## Computed electronic permittivity and band gap for crystals that contain calcium

The table lists the electronic permittivity and band gap of 12 crystals that contain calcium, all calculated with PBEsol in the unnamed code.

| crystal | structure | electronic relative permittivity | band gap (eV) |
|---|---|---|---|
| CaLa2S4 | I-42d | 7.863 | 1.9 |
| CaZnC2O6 | R-3 | 3.123 | 4.1 |
| Ca2MgSe3 | Cc | 4.260 | 2.9 |
| CaIn2Te4 | I-4 | 9.227 | 1.1 |
| CaTiO3 | I4/mcm | 6.324 | 2.4 |
| Ca2TiSnO6 | Fm-3m | 4.943 | 3.2 |
| CaMg2Hg3O6 | C2/m | 4.915 | 2.1 |
| CaCO3 | R-3c | 2.796 | 5.0 |
| Ca2MgTe3 | Cc | 4.722 | 2.7 |
| BaSrCa2Nb2O9 | P-3m1 | 4.004 | 3.1 |
| Ca2LaTaO6 | C2/m | 4.510 | 3.4 |
| Ca5SeS4 | C2/m | 5.343 | 2.0 |

Crystals with a larger band gap tend to have a lower electronic permittivity. Compare Ca2TiSnO6 with Ca2MgSe3: the band gap of Ca2TiSnO6, 3.2 eV, exceeds that of Ca2MgSe3, 2.9 eV, yet the electronic permittivity of Ca2TiSnO6, 4.943, is higher than the 4.260 of Ca2MgSe3. CaCO3 has the largest band gap in the table, 5.0 eV, and CaIn2Te4 the smallest, 1.1 eV. A mean band gap of 3.3 eV characterizes the 7 crystals that contain oxygen, while the remaining crystals average 2.1 eV.